What the table holds is the longitudinal speed of sound and Young's modulus of 10 crystals that contain copper, and every value comes from an r2SCAN+rVV10 calculation run in the unnamed plane-wave code.

| crystal | structure | longitudinal speed of sound (km/s) | Young's modulus (GPa) |
|---|---|---|---|
| TaCu3Se4 | P-43m | 3.429 | 64 |
| In2CuAgSe4 | I-4 | 3.781 | 47 |
| Cu3AgO2 | R-3m | 3.950 | 26 |
| TaCu3S4 | P-43m | 4.027 | 70 |
| InCuSe2 | I-42d | 4.064 | 61 |
| GaInCu2Se4 | I-42m | 4.291 | 71 |
| GaCuSe2 | P-4m2 | 4.533 | 83 |
| Sr2CuTeO6 | I4/m | 5.899 | 152 |
| AlInCu2O4 | P-3m1 | 6.237 | 141 |
| AlGaCu2O4 | P-3m1 | 7.045 | 202 |

- There's a trend here: go to a higher Young's modulus and the longitudinal speed of sound tends to be higher too.
- Not every pair fits. With 64 GPa, TaCu3Se4 has a higher Young's modulus than Cu3AgO2 (26 GPa), and still its longitudinal speed of sound of 3.429 km/s is lower than that of Cu3AgO2, 3.950 km/s.
- If we take just the 4 crystals that contain oxygen, their longitudinal speed of sound averages 5.783 km/s, against 4.021 km/s for the other crystals.